Here we turn to 10 crystals that contain tin. Their band gaps, as calculated with G0W0@PBEsol in VASP 6.6.1, are listed in the table that follows. Before these calculations were made, the crystal structures had been relaxed with a different method, r2SCAN+rVV10. The column for the mean atomic mass requires no calculation, as it is given by the formula of each crystal.

| crystal | structure | band gap (eV) | mean atomic mass (u) |
|---|---|---|---|
| SnPbTe2 | Amm2 | 0.341 | 145.3 |
| Sn2TeSe | Pmn2_1 | 0.660 | 111.0 |
| GeSnTeSe | Pm | 0.706 | 99.5 |
| Ge2Sn2Se3S | Pm | 0.757 | 81.5 |
| GeSnSe2 | Pmn2_1 | 0.791 | 87.3 |
| Sn4Se3S | Pm | 0.842 | 93.0 |
| GeSnSeS | P2_1/m | 1.088 | 75.6 |
| HfPt2SnS8 | P2/m | 1.668 | 78.7 |
| HfSnO3 | R-3 | 3.503 | 69.0 |
| Ca2GeSnF8 | P4mm | 5.817 | 35.3 |

The table suggests that the band gap generally runs against the mean atomic mass: crystals whose mean atomic mass is higher mostly have a band gap that is smaller. The tendency does not hold for Sn4Se3S and Ge2Sn2Se3S. With a higher mean atomic mass (93.0 u against 81.5 u), Sn4Se3S still has a larger band gap (0.842 eV against 0.757 eV). The band gap ranges from 0.341 eV for SnPbTe2 up to 5.817 eV for Ca2GeSnF8. Averaging over the 6 crystals that contain selenium, we obtain a band gap of 0.807 eV, whereas the rest of the table gives 2.832 eV.